### A data brief on crystals that contain lead: minimum direct gap, effective electron mass and effective hole mass

Listed here are 7 crystals that contain lead together with their minimum direct gap, effective electron mass and effective hole mass. The values come from vdW-DF-C09 calculations run in SIESTA. These calculations start from structures that had already been relaxed with PBEsol. The mean atomic mass in the table follows from the chemical formula alone.

| crystal | minimum direct gap (eV) | mean atomic mass (u) | electron mass (mₑ) | hole mass (mₑ) |
|---|---|---|---|---|
| Tl2SnPbIBr5 (Pmmm) | 0.53 | 126 | 0.12 | 0.065 |
| Rb2SnPbIBr5 (Pmmm) | 0.67 | 102 | 0.14 | 0.077 |
| K2SnPbIBr5 (Pmmm) | 0.64 | 93 | 0.14 | 0.074 |
| ZrTiPb2O6 (Amm2) | 2.20 | 65 | 0.30 | 0.548 |
| Sr2ZrPbO6 (P4/m) | 1.54 | 57 | 0.32 | 1.166 |
| CdPbSb4O12 (P-31m) | 2.20 | 55 | 0.31 | 1.387 |
| ZnPbSb4O12 (P-31m) | 2.14 | 53 | 0.32 | 1.458 |

In most cases, a crystal whose effective hole mass is larger has a lower mean atomic mass. The trend does not hold for Rb2SnPbIBr5 and K2SnPbIBr5. Although Rb2SnPbIBr5 has a larger effective hole mass (0.077 mₑ versus 0.074 mₑ), its mean atomic mass is higher, at 102 u compared with 93 u.